# Overview of the calculated density of states near the Fermi level and maximum atomic spin moment of films with (10-10) faces

The table collects the calculated density of states near the Fermi level and maximum atomic spin moment of 7 films with (10-10) faces, obtained with PW91 as implemented in FLEUR. Prior to these calculations, the structures were relaxed with PBE.

| crystal | crystal structure | film | DOS within 0.2 eV of the Fermi level (states/eV per atom) | max. spin moment of an atom (μB) |
|---|---|---|---|---|
| Nb2MoN3(10-10) | – | 8 Å, Mo at the surface | 0.51 | 0.7 |
| CoRu4(10-10) | – | 12 Å, Co at the surface | 1.22 | 1.5 |
| Co(10-10) | hcp | 13.0 Å | 0.94 | 1.8 |
| Fe4Ni3Ru2(10-10) | – | 10 Å, Ru at the surface | 1.26 | 2.6 |
| FeRu4(10-10) | – | 12 Å, Fe at the surface | 1.18 | 2.7 |
| Fe2Ni(10-10) | – | 10 Å, Fe at the surface | 1.06 | 2.8 |
| Mn2Fe4Ni3(10-10) | – | 10 Å, Mn at the surface | 1.10 | 3.6 |

For the crystals considered here, density of states near the Fermi level and maximum atomic spin moment vary largely independently of each other. Values of the density of states near the Fermi level range from 0.51 states/eV per atom for Nb2MoN3(10-10) to 1.26 states/eV per atom for Fe4Ni3Ru2(10-10). Averaged over the 3 crystals that contain ruthenium, the density of states near the Fermi level is 1.22 states/eV per atom. For the other crystals, the average is 0.90 states/eV per atom.